Calculated gap between filled and empty levels and maximum shift of a host atom for zirconium interstitials

Below are the gap between filled and empty levels and maximum shift of a host atom of 7 zirconium interstitials, each calculated with PBEsol using VASP 6.6.1.

| crystal | crystal structure | defect | gap between filled and empty levels (eV) | max. shift of a host atom (Å) |
|---|---|---|---|---|
| ZrHfN2F2 | P-4m2 | Zr interstitial, cell of 25 atoms | 1.28 | 0.1 |
| ZrHfO4 | P-4m2 | Zr interstitial, −1% biaxial strain in the (001) plane, cell of 25 atoms | 1.07 | 0.2 |
| ZrO2 | P4_2/nmc | Zr interstitial, −1.2% biaxial strain in the (001) plane, cell of 25 atoms | 1.27 | 0.2 |
| ZrHf3O8 | I-42m | Zr interstitial, cell of 25 atoms | 0.72 | 0.2 |
| Zr3HfO8 | I-42m | Zr interstitial, cell of 25 atoms | 0.65 | 0.2 |
| Zr3TiO8 | I-42m | Zr interstitial, cell of 25 atoms | 0.34 | 0.3 |
| ZrHf2TiO8 | Pm | Zr interstitial, cell of 25 atoms | 0.20 | 0.7 |

The largest gap between filled and empty levels in the table belongs to the Zr interstitial in ZrHfN2F2, at 1.28 eV, and the smallest to the Zr interstitial in ZrHf2TiO8, at 0.20 eV. On the whole, a larger maximum shift of a host atom mostly comes with a smaller gap between filled and empty levels here.